## Computed Fermi velocity and formation energy of crystals that contain copper

For 7 crystals that contain copper, the Fermi velocity and formation energy listed in the table are results of calculations carried out with VASP at the AM05 level.

| crystal | mean Fermi velocity (×10⁵ m/s) | formation energy (eV/atom) |
|---|---|---|
| NiCu (CsCl type) | 1.899 | 0.08 |
| CuRh3 (Pmmm) | 2.882 | 0.06 |
| Ni3Cu (Pmmm) | 1.939 | 0.03 |
| AlCuAg (P3m1) | 9.253 | -0.03 |
| ZnNiCu2 (P4/mmm) | 6.353 | -0.14 |
| ZrAlCu2 (Heusler) | 7.185 | -0.37 |
| AlCuAgPt (Pmmm) | 7.037 | -0.37 |

The highest Fermi velocity in the set belongs to AlCuAg (9.253 ×10⁵ m/s), and the lowest to NiCu (1.899 ×10⁵ m/s). Taken together, the entries show the formation energy falling as the Fermi velocity grows in most cases, so that a higher Fermi velocity mostly goes with a lower formation energy. A counterexample is provided by AlCuAg, whose Fermi velocity is higher than that of AlCuAgPt (9.253 ×10⁵ m/s against 7.037 ×10⁵ m/s) while its formation energy is higher (-0.03 eV/atom against -0.37 eV/atom). Those 3 crystals in the table that contain aluminium show a mean Fermi velocity of 7.825 ×10⁵ m/s, the rest one of 3.268 ×10⁵ m/s.